**A comparison of defect formation energy, maximum shift of a host atom, maximum gap near the Fermi level and outward shift of the neighbours across point defects in crystals that contain aluminium**

For 18 point defects in crystals that contain aluminium, the defect formation energy, maximum shift of a host atom, maximum gap near the Fermi level and outward shift of the neighbours were calculated with PBEsol using GPAW, and the results are gathered in the following table.

```
crystal    crystal structure                                                                        defect  defect formation energy (eV)  max. shift of a host atom (Å)  max. gap near the Fermi level (eV)  mean outward shift of neighbours (Å)
AlAs                  Cmc2_1         As vacancy, −1% biaxial strain in the (10-10) plane, cell of 31 atoms                           2.9                          0.505                                 0.5                                  -0.3
AlGaTe2                    –                     Ga-on-Te antisite (next to 3 Ga), sheet, cell of 36 atoms                           2.2                          0.146                                 0.8                                   0.1
GaAl3As4                Amm2                                   As vacancy (next to 4 Al), cell of 31 atoms                           3.9                          0.398                                 0.5                                  -0.3
AlGaInAs3               Imm2                                                  Al vacancy, cell of 29 atoms                           3.7                          0.359                                 0.3                                  -0.3
Al2TeSe                    –                                    Te-on-Se antisite, sheet, cell of 36 atoms                           0.6                          0.107                                 1.5                                   0.1
Al2GaAs3                Imm2                          As vacancy (next to 2 Al and 2 Ga), cell of 29 atoms                           3.7                          0.354                                 0.5                                  -0.3
AlGa4As5                 R3m                                    Ga vacancy (site 3 of 4), cell of 29 atoms                           3.3                          0.278                                 0.3                                  -0.3
AlInAsP                 P3m1                                           Al-on-In antisite, cell of 36 atoms                          -0.7                          0.142                                 0.9                                  -0.1
InAlN2                  R-3m                                           In-on-Al antisite, cell of 28 atoms                           3.2                          0.123                                 1.9                                   0.1
AlIn3P4                P-43m                                           Al-on-In antisite, cell of 32 atoms                          -0.7                          0.136                                 1.2                                  -0.1
Al3As2P                I-4m2                             P-on-Al antisite (next to 4 As), cell of 30 atoms                           2.6                          0.049                                 1.0                                   0.0
LiAlH4                I4_1/a                                           Al-on-Li antisite, cell of 60 atoms                           3.0                          0.178                                 2.2                                   0.0
ZnAl4CdO8                 Cm                                     O vacancy (site 8 of 8), cell of 27 atoms                           2.6                          0.457                                 2.2                                  -0.1
AlInCu2O4              P-3m1                                                  Cu vacancy, cell of 31 atoms                           1.2                          0.086                                 1.2                                   0.1
Al5GaAs6                P3m1                                    As vacancy (site 1 of 6), cell of 35 atoms                           3.8                          0.500                                 0.4                                  -0.3
AlGa2As3                  Cm                             Ga-on-Al antisite (site 1 of 2), cell of 24 atoms                           0.2                          0.007                                 0.6                                   0.0
AlGa5As6                  Cm                             Al-on-Ga antisite (site 3 of 5), cell of 24 atoms                          -0.2                          0.006                                 0.7                                   0.0
Al2AsP                   R3m  P-on-As antisite, +4.5% biaxial strain in the (0001) plane, cell of 28 atoms                          -0.2                          0.065                                 1.1                                  -0.1
```

- On the whole, crystals with a larger outward shift of the neighbours tend to have a smaller maximum shift of a host atom, although the tendency is not without exceptions.
- An exception can be seen in the Ga-on-Te antisite in AlGaTe2 compared with the P-on-As antisite in Al2AsP, since the Ga-on-Te antisite in AlGaTe2 has a larger outward shift of the neighbours (0.1 Å as opposed to -0.1 Å) but a larger maximum shift of a host atom (0.146 Å as opposed to 0.065 Å).
- Of all the crystals listed, the As vacancy in AlAs shows the largest maximum shift of a host atom (0.505 Å), while the smallest maximum shift of a host atom belongs to the Al-on-Ga antisite in AlGa5As6 (0.006 Å).

The defect energies are those of neutral defects, with atoms exchanged with the pure elements.